The table below listed the surface energy and mean nearest-neighbour distance of 9 films with (110) faces that contain oxygen, all calculated with MACE-MPA-0 in MACE 0.3.16.

<table>
<tr><th>crystal</th><th>crystal structure</th><th>film</th><th>surface energy (J/m²)</th><th>mean nearest-neighbour distance (Å)</th></tr>
<tr><td>BSbO4(110)</td><td>I4_1/amd</td><td>8.9 Å</td><td>0.9</td><td>1.60</td></tr>
<tr><td>ZnBeO2(110)</td><td>I-42d</td><td>6.1 Å</td><td>1.2</td><td>1.68</td></tr>
<tr><td>IrO2(110)</td><td>Pa-3</td><td>8.6 Å</td><td>1.8</td><td>1.97</td></tr>
<tr><td>LaTaN2O(110)</td><td>Fmmm</td><td>8.4 Å</td><td>1.1</td><td>2.08</td></tr>
<tr><td>LiTiO2(110)</td><td>P4/mmm</td><td>6.3 Å</td><td>0.5</td><td>2.01</td></tr>
<tr><td>CaO(110)</td><td>rock salt</td><td>6.8 Å</td><td>1.4</td><td>2.26</td></tr>
<tr><td>ZrO2(110)</td><td>P2_1/c</td><td>10.9 Å</td><td>1.1</td><td>2.07</td></tr>
<tr><td>SiGeO4(110)</td><td>I4_1md</td><td>4.3 Å</td><td>0.9</td><td>1.75</td></tr>
<tr><td>Mg2ZnCdO4(110)</td><td>P4mm</td><td>11.1 Å</td><td>0.5</td><td>2.10</td></tr>
</table>

Of all entries, CaO(110) had the largest mean nearest-neighbour distance (2.26 Å) and BSbO4(110) the smallest mean nearest-neighbour distance (1.60 Å). Comparing the columns for surface energy and mean nearest-neighbour distance revealed no clear tendency in either direction.